### Data memo: formation energies of crystals of space group Cm

Scope: 12 crystals of space group Cm. Quantities: formation energies. Method: PBE, run in VASP. The mean atomic mass is given for reference. It comes from the formula, not from the calculations.

| crystal | mean atomic mass (u) | formation energy (eV/atom) |
|---|---|---|
| Sb5As3 | 104 | 0.038 |
| ScBP2 | 29 | -0.565 |
| Si3C2 | 22 | 0.427 |
| Nb2AsP | 73 | -0.858 |
| ZnCdHgSe3 | 103 | -0.499 |
| AlGa6Sb7 | 93 | -0.161 |
| Ga2InSb3 | 103 | -0.120 |
| ZrMnFe | 67 | -0.215 |
| Ge3C | 57 | 0.532 |
| HfTi3VN5 | 44 | -1.586 |
| Sr2Sn2As3Cl3 | 74 | -1.044 |
| Ta2WMo2 | 148 | -0.089 |

Of all entries, Ge3C has the highest formation energy (0.532 eV/atom). The lowest belongs to HfTi3VN5 (-1.586 eV/atom). The mean atomic mass does not follow the formation energy in any clear way here.